Calculations with LDA in Quantum ESPRESSO provided the net spin moment per atom and volume per atom of 6 crystals of space group R3m, which are presented in the following table.

| crystal | net moment per atom (μB) | volume per atom (Å³) |
|---|---|---|
| MnCd4S5 | 0.500 | 23.2 |
| CrAgTeS | 0.747 | 19.9 |
| CrAgTeSe | 0.755 | 21.6 |
| Co2Ni2Cu | 0.849 | 10.2 |
| Fe4CoNiPd2 | 1.760 | 11.8 |
| Fe4CoNiPt2 | 1.773 | 12.0 |

With a volume per atom of 23.2 Å³, MnCd4S5 stands at the top of the set. Co2Ni2Cu stands at the bottom, with 10.2 Å³. In the majority of cases, the crystals of larger net spin moment per atom are those of smaller volume per atom. An exception is Fe4CoNiPt2. Its net spin moment per atom (1.773 μB) is larger than that of Co2Ni2Cu (0.849 μB), yet its volume per atom, 12.0 Å³, is larger than the 10.2 Å³ of Co2Ni2Cu. The 3 crystals that contain nickel have a mean volume per atom of 11.3 Å³, compared with 21.6 Å³ for the remaining ones.